**Table of mean nearest-neighbour distance, minimum optical phonon frequency and density of states near the Fermi level for crystals of space group P3m1**

For 14 crystals of space group P3m1, we calculated the mean nearest-neighbour distance, minimum optical phonon frequency and density of states near the Fermi level with PBE, using CP2K, and collect the results in the following table. Unlike the other columns, the mean atomic mass does not come from the calculations but simply from the formula.

```
crystal    mean nearest-neighbour distance (Å)  mean atomic mass (u)  min. optical phonon at Γ (cm⁻¹)  DOS within 0.2 eV of the Fermi level (states/eV per atom)
GeSnPb4                                 2.8980                170.02                            19.36                                                      0.232
In2SbP                                  2.6692                 95.59                            32.00                                                      0.071
SiGeSn2                                 2.6075                 84.53                            39.71                                                      0.129
SiGe2Sn                                 2.5175                 73.01                            41.11                                                      0.082
GaIn2Sb2N                               2.4596                 92.81                            43.88                                                      0.212
Ge7C                                    2.3155                 65.05                            50.47                                                      0.068
GaB2Sb2As                               2.2778                 68.30                            79.65                                                      0.158
Si2Ge2PbC                               2.2315                 70.11                            57.54                                                      0.051
HfTaC                                   2.2237                123.82                           112.18                                                      0.954
Si4GeC                                  2.1875                 32.83                           101.05                                                      0.041
Ge3C                                    2.1649                 57.48                            51.61                                                      0.093
AlIn2AsN2                               2.1520                 59.93                            29.12                                                      0.250
TaVC                                    2.0927                 81.30                           176.60                                                      0.374
Ga2CO                                   1.9947                 41.86                           111.78                                                      0.128
```

The minimum optical phonon frequency ranges from 19.36 cm⁻¹ for GeSnPb4 to 176.60 cm⁻¹ for TaVC. In most cases, a larger mean nearest-neighbour distance goes together with a lower minimum optical phonon frequency. Ge7C is an exception to this trend: its mean nearest-neighbour distance is larger than that of AlIn2AsN2 (2.3155 Å against 2.1520 Å), yet its minimum optical phonon frequency is higher (50.47 cm⁻¹ against 29.12 cm⁻¹).